Crystals of three elements: maximum zone-centre phonon frequency without LO shift and elastic constant C12

The table lists the maximum zone-centre phonon frequency without LO shift and elastic constant C12 of 12 crystals of three elements, as calculated with PBE+D3(BJ) in CP2K.

```
crystal           max. phonon at Γ, no LO shift (cm⁻¹)  C12 (GPa)
Bi2SeO2 (I4/mmm)                                 438.3         73
GeSn4C3 (P-43m)                                  504.7         61
AgAsS2 (R-3m)                                    269.3         53
GaAlP2 (R3m)                                     447.3         52
Zn3TeSe2 (P-3m1)                                 177.7         52
Cd2PCl (R3m)                                     297.9         48
Hg2AsCl (P3m1)                                   184.9         43
Cd2BiCl (R3m)                                    154.5         42
GaInSe2 (R3m)                                    262.1         21
GePbP2 (R3m)                                     412.0         21
BiSbTe3 (R3m)                                    161.2         19
CsRbCl2 (P4/mmm)                                 131.3         15
```

The highest maximum zone-centre phonon frequency without LO shift in the table is found for GeSn4C3 (504.7 cm⁻¹), the lowest for CsRbCl2 (131.3 cm⁻¹). Where the maximum zone-centre phonon frequency without LO shift is higher, the elastic constant C12 is, as a rule, higher too. This tendency is not followed by GePbP2 and Zn3TeSe2. Although GePbP2 has the higher maximum zone-centre phonon frequency without LO shift (412.0 cm⁻¹ against 177.7 cm⁻¹), its elastic constant C12 is lower (21 GPa against 52 GPa). When the 4 crystals that contain chlorine are taken separately, their mean maximum zone-centre phonon frequency without LO shift is 192.2 cm⁻¹, against 334.1 cm⁻¹ for all others.